Crystals that contain oxygen: calculated band gap and formation energy

I calculated band gap and formation energy for 7 crystals that contain oxygen with PBE, using SIESTA. The results are collected in the table below.

| crystal | structure | band gap (eV) | formation energy (eV/atom) |
|---|---|---|---|
| SrCa2Zr3O9 | P4/mmm | 3.20 | -3.2829 |
| Mg4Ta2O9 | P-3c1 | 4.19 | -2.8590 |
| HfSnO4 | C2/m | 2.14 | -2.4867 |
| NbV3O8 | Cmmm | 0.00 | -2.5192 |
| Al3InO6 | R-3 | 3.52 | -2.5332 |
| Li2Mg2CO | R3m | 0.00 | -0.6391 |
| Zn2CdSnO4 | Pm | 0.35 | -1.1763 |

HfSnO4 and NbV3O8 have nearly the same formation energy (-2.4867 eV/atom and -2.5192 eV/atom), but clearly different band gaps: 2.14 eV and 0.00 eV. In most cases a higher formation energy goes along with a smaller band gap. This does not hold for Zn2CdSnO4 and NbV3O8. Although Zn2CdSnO4 has the higher formation energy (-1.1763 eV/atom against -2.5192 eV/atom), its band gap of 0.35 eV is larger than that of NbV3O8, 0.00 eV.

I note that calculations like these cannot tell which of the crystals can be made. Some of them exist only on paper.